## Point defects in crystals that contain oxygen: maximum atomic spin moment and maximum gap near the Fermi level

The table lists the maximum atomic spin moment and maximum gap near the Fermi level of 13 point defects in crystals that contain oxygen. All values were calculated with PBE in SIESTA 5.4.2. Before these calculations, the structures had been relaxed with a different method, PBEsol.

```
crystal     crystal structure                                            defect  max. spin moment of an atom (μB)  max. gap near the Fermi level (eV)
CrGaO3                    R32               Ga-on-Cr antisite, cell of 40 atoms                              2.63                               1.814
HfO2                   rutile                                           12.5% N                              0.70                               2.159
YVO4                 I4_1/amd                       V vacancy, cell of 35 atoms                              0.38                               1.133
BaSb2O6                 P-31m                 Sb interstitial, cell of 28 atoms                              0.26                               0.820
HfSnO4                   Cmmm  6.25% N, −0.8% biaxial strain in the (010) plane                              0.69                               1.230
LiTaO3                    R3c                      Li vacancy, cell of 39 atoms                              0.12                               3.463
Mg3Zn2CdO6               P3m1                                           4.17% N                              0.48                               1.004
Lu2TaNbO8                  P2        Lu vacancy (site 2 of 2), cell of 23 atoms                              0.56                               2.918
Li2TaNbO6                  R3               Li-on-Nb antisite, cell of 40 atoms                              0.90                               2.610
Ba2ZrTiO6                P4mm                        As-doped, cell of 40 atoms                              0.62                               0.896
ZnO                  P4_2/mnm                        Ag-doped, cell of 32 atoms                              0.30                               0.666
Zr3HfO8                  Pmm2                        Nb-doped, cell of 24 atoms                              0.74                               3.315
MgZnO2                    R3m                        Ni-doped, cell of 32 atoms                              1.55                               0.710
```

In the table, the maximum gap near the Fermi level ranges from 0.666 eV for Ag-doped ZnO to 3.463 eV for the Li vacancy in LiTaO3. So the Li vacancy in LiTaO3 has the largest maximum gap near the Fermi level and Ag-doped ZnO the smallest maximum gap near the Fermi level. For these crystals, the maximum gap near the Fermi level does not follow the maximum atomic spin moment in any clear way. The 3 crystals that contain tantalum have a mean maximum gap near the Fermi level of 2.997 eV. For the rest, the mean is 1.375 eV.